# Computed net spin moment per atom and volume per atom for crystals that contain oxygen

For 10 crystals that contain oxygen, the table reports the net spin moment per atom and volume per atom as calculated with PBE+U in VASP. The mean atomic mass does not come from the calculations. It follows from the formula.

```
crystal,structure,mean atomic mass (u),net moment per atom (μB),volume per atom (Å³)
Li2MgMn3O8,R-3m,23.6,0.643,10.3
Mg4V2O9,P-3c1,22.9,0.000,10.3
ZnNiSiO4,Pnma,30.9,0.000,10.7
NbCr3Cu2O8,P6_3mc,36.0,0.643,11.1
V3Zn2O8,P31c,31.7,0.231,11.2
CaYVO4,Cmcm,34.8,0.000,12.7
Sr2FeB2O6,P2_1/c,31.7,0.364,13.2
Ca2ScMnO5,Ima2,28.9,0.444,13.7
Sr2CoAu2O6,I4/mmm,65.8,0.000,13.8
Sr8V4O17,Imm2,40.6,0.069,15.9
```

The mean atomic mass and the net spin moment per atom show no clear relation in this table. The 4 crystals that contain vanadium have a mean net spin moment per atom of 0.075 μB, the others a mean of 0.349 μB.

Calculations of this kind do not show whether all of these crystals can be made. Some of them exist only on paper.